### Calculated densities of states near the Fermi level of crystals of two elements

For 15 crystals of two elements, the densities of states near the Fermi level were calculated with HSE06+D3(BJ), using VASP 6.6.1, and are collected in the table below. These calculations use structures that had already been relaxed with r2SCAN+D3(BJ). The mean atomic mass in the table is fixed by the formula of each crystal, so no calculation is needed for it.

| crystal | structure | mean atomic mass (u) | DOS within 0.2 eV of the Fermi level (states/eV per atom) |
|---|---|---|---|
| TiSe2 | CdI2 type | 68.60 | 0.08 |
| TiTe2 | P6_3/mmc | 101.02 | 0.12 |
| HgF | wurtzite | 109.79 | 0.20 |
| GaTe | NiAs type | 98.66 | 0.22 |
| GeS2 | P6_3/mmc | 45.58 | 0.23 |
| GaSe | P6_3/mmc | 74.35 | 0.29 |
| NbTe2 | C2/m | 116.04 | 0.30 |
| Bi3Se4 | R-3m | 134.69 | 0.30 |
| HgF | zinc blende | 109.79 | 0.32 |
| HgF | rock salt | 109.79 | 0.35 |
| GaSe | rock salt | 74.35 | 0.37 |
| AsS | NiAs type | 53.49 | 0.38 |
| TaSe2 | R-3m | 112.96 | 0.43 |
| AsS | wurtzite | 53.49 | 0.70 |
| GaTe | zinc blende | 98.66 | 0.75 |

The density of states near the Fermi level ranges from 0.08 states/eV per atom for TiSe2 to 0.75 states/eV per atom for GaTe (zinc blende). Comparing the mean atomic mass with the density of states near the Fermi level, no clear pattern appears in these data.